Table 1 lists the density and formation energy of 7 crystals of space group Cm that contain arsenic. I calculated all values with r2SCAN in VASP 6.6.1.

\begin{tabular}{lrr}
\hline
crystal & density (g/cm³) & formation energy (eV/atom) \\
\hline
Ga2InAsP2 & 4.75 & -0.4434 \\
AlGaIn4As6 & 5.25 & -0.4244 \\
GaIn5As6 & 5.50 & -0.3896 \\
Ga3SbAs2 & 5.37 & -0.3470 \\
Ga2In2SbAs3 & 5.45 & -0.3021 \\
AlGa3In2Sb5As & 5.32 & -0.2357 \\
In3SbAsN & 6.05 & -0.0317 \\
\hline
\end{tabular}

On the whole, the formation energy rises with the density: where the density is higher, the formation energy is mostly higher too. I find a departure from this tendency in GaIn5As6 and AlGa3In2Sb5As. The density is 5.50 g/cm³ for GaIn5As6 and 5.32 g/cm³ for AlGa3In2Sb5As, so it is higher for GaIn5As6, yet the formation energy of GaIn5As6, -0.3896 eV/atom, is lower than the -0.2357 eV/atom of AlGa3In2Sb5As.

Averaged over the 4 crystals that contain antimony, the formation energy is -0.2291 eV/atom. For the other crystals the mean is -0.4191 eV/atom. Of the crystals in the table, In3SbAsN has the highest formation energy, -0.0317 eV/atom, and Ga2InAsP2 has the lowest, -0.4434 eV/atom.